The table below lists 7 films with (110) faces. For each crystal it gives the surface energy relative to the bulk and H2, band gap and electron affinity. All values were calculated with r2SCAN in GPAW.

| crystal | crystal structure | film | surface energy against bulk and H2 (J/m²) | band gap (eV) | electron affinity (eV) |
|---|---|---|---|---|---|
| Ge(110) | Ia-3 | 7.4 Å, H-capped | 0.35 | 0.848 | 3.745 |
| Si3Sn(110) | C2/m | 11.6 Å, H-capped | 0.25 | 1.368 | 3.559 |
| SiGe(110) | zinc blende | 5.9 Å, H-capped | 0.24 | 1.781 | 3.068 |
| SiGe2Sn(110) | I-42d | 4.2 Å, H-capped | 0.33 | 2.196 | 2.892 |
| Si(110) | Ia-3 | 4.7 Å, H-capped | 0.02 | 2.376 | 2.841 |
| SiC(110) | zinc blende | 6.2 Å, H-capped | -0.07 | 2.890 | 2.453 |
| C(110) | diamond | 7.5 Å, H-capped | -0.81 | 2.559 | 0.642 |

Let us start with the surface energy relative to the bulk and H2. Ge(110) has the highest surface energy relative to the bulk and H2 in the table, at 0.35 J/m². C(110) has the lowest, at -0.81 J/m². The electron affinity and the surface energy relative to the bulk and H2 tend to move together. Where the electron affinity is larger, the surface energy relative to the bulk and H2 is usually higher too. A few crystals may not follow this. Take Si3Sn(110) and SiGe2Sn(110) as a counterexample. Their electron affinity values are 3.559 eV and 2.892 eV. Their surface energy relative to the bulk and H2 values are 0.25 J/m² and 0.33 J/m². So Si3Sn(110) has the larger electron affinity, but its surface energy relative to the bulk and H2 is lower. Take the 3 crystals that contain germanium. Their surface energy relative to the bulk and H2 averages 0.31 J/m². The other crystals average -0.15 J/m².